Survey of crystals that contain palladium: degree of spin polarisation near the Fermi level and net spin moment per atom

Each of the 6 crystals that contain palladium in the table has its degree of spin polarisation near the Fermi level and net spin moment per atom from a calculation with revPBE, run in SIESTA 5.4.2. The geometries are those obtained by relaxing each crystal with PBEsol.

```
crystal              degree of spin polarisation (%)  net moment per atom (μB)
CoPdSi (Amm2)                                   42.5                     0.228
In2Co3Pd3Sb2 (Pmm2)                             31.5                     0.261
In2Co3Pd3Bi2 (Pmm2)                             27.8                     0.273
FePd3 (Cu3Au type)                              46.6                     1.073
FePd (WC type)                                  71.1                     1.594
Fe2PdPt (Pmmm)                                  49.7                     1.644
```

The degree of spin polarisation near the Fermi level ranges from 27.8 % for In2Co3Pd3Bi2 to 71.1 % for FePd. The net spin moment per atom and the degree of spin polarisation near the Fermi level tend to rise together: a larger net spin moment per atom usually comes with a higher degree of spin polarisation near the Fermi level. The tendency does not hold for In2Co3Pd3Bi2 and CoPdSi. The net spin moment per atom of In2Co3Pd3Bi2 is larger (0.273 μB against 0.228 μB), but its degree of spin polarisation near the Fermi level is lower (27.8 % against 42.5 %).